## Computed degree of spin polarisation near the Fermi level and density of states near the Fermi level for crystals of three elements

For 10 crystals of three elements, the degree of spin polarisation near the Fermi level and density of states near the Fermi level given below were obtained from PBE calculations carried out in GPAW. No calculation is needed for the mean atomic mass, which follows from the composition given by the formula.

```
crystal,structure,mean atomic mass (u),degree of spin polarisation (%),DOS within 0.2 eV of the Fermi level (states/eV per atom)
NaCrN2,I-42d,26,58.37,0.37
ZrCrN2,P-6m2,43,19.78,0.46
FeCoP,Amm2,49,67.58,0.51
NbMnSi,P-62m,59,38.50,0.69
Hf4CoCu,C2/m,139,6.93,0.77
ScFeGe,P-62m,58,50.02,1.01
MgMn2Ir,Ama2,82,14.34,1.04
Co7SiGe,P3m1,57,58.64,1.11
FeNi2Ir,Pmm2,91,1.27,1.15
TaNbNi6,P4/mmm,78,29.90,1.60
```

Degree of spin polarisation near the Fermi level and mean atomic mass are negatively correlated in this set: crystals whose degree of spin polarisation near the Fermi level is higher mostly have a lower mean atomic mass. This does not apply to every pair. ScFeGe has a higher degree of spin polarisation near the Fermi level than ZrCrN2 (50.02 % and 19.78 %) and nevertheless a higher mean atomic mass (58 u and 43 u). The tendency is also not followed by FeCoP relative to NaCrN2. The degree of spin polarisation near the Fermi level is higher for FeCoP (67.58 %) than for NaCrN2 (58.37 %), whereas the mean atomic mass is higher for FeCoP (49 u) than for NaCrN2 (26 u).